**Electron affinity, ionisation energy and minimum direct gap across a set of films with (11-20) faces**

The table below lists the electron affinity, ionisation energy and minimum direct gap of 13 films with (11-20) faces, all calculated with TPSS in VASP. Before the calculations, all structures were relaxed with a different method, PBE.

| crystal | crystal structure | film | electron affinity (eV) | ionisation energy (eV) | minimum direct gap (eV) |
|---|---|---|---|---|---|
| LiTaO3(11-20) | R3c | 10.4 Å | 3.11 | 6.7 | 3.553 |
| SnC(11-20) | wurtzite | 7.2 Å, H-capped | 2.42 | 4.8 | 2.393 |
| ZnTe(11-20) | wurtzite | 8.7 Å | 3.24 | 5.4 | 2.190 |
| MgZnO2(11-20) | P3m1 | 9.9 Å | 3.59 | 5.7 | 2.152 |
| HgGeAsN(11-20) | P3m1 | 3.9 Å | 3.52 | 5.2 | 1.782 |
| Mg2PCl(11-20) | P3m1 | 9.9 Å | 3.31 | 5.1 | 1.746 |
| AlSb(11-20) | wurtzite | 8.8 Å | 3.75 | 5.1 | 1.389 |
| AlInCdO4(11-20) | R3m | 8.4 Å | 4.52 | 5.8 | 1.303 |
| SiGe(11-20) | P3m1 | 7.9 Å, H-capped | 3.39 | 4.7 | 1.275 |
| Pb2TeSe(11-20) | R-3m | 9.0 Å | 3.67 | 4.8 | 1.159 |
| AlGaIn2N4(11-20) | P3m1 | 6.7 Å | 4.36 | 5.4 | 1.038 |
| GaInAs2(11-20) | R3m | 8.4 Å | 3.92 | 5.0 | 1.037 |
| LiBiO3(11-20) | R-3c | 5.5 Å | 6.48 | 7.0 | 0.539 |

Crystals with a larger electron affinity mostly have a smaller minimum direct gap, although this is a tendency rather than a strict rule. A counterexample is found in MgZnO2(11-20) and Mg2PCl(11-20): 3.59 eV against 3.31 eV in electron affinity, so MgZnO2(11-20) has the larger electron affinity, but 2.152 eV against 1.746 eV in minimum direct gap, so its minimum direct gap is larger. The 4 crystals that contain oxygen have a mean electron affinity of 4.42 eV, the others one of 3.51 eV. The electron affinity ranges from 2.42 eV for SnC(11-20) to 6.48 eV for LiBiO3(11-20).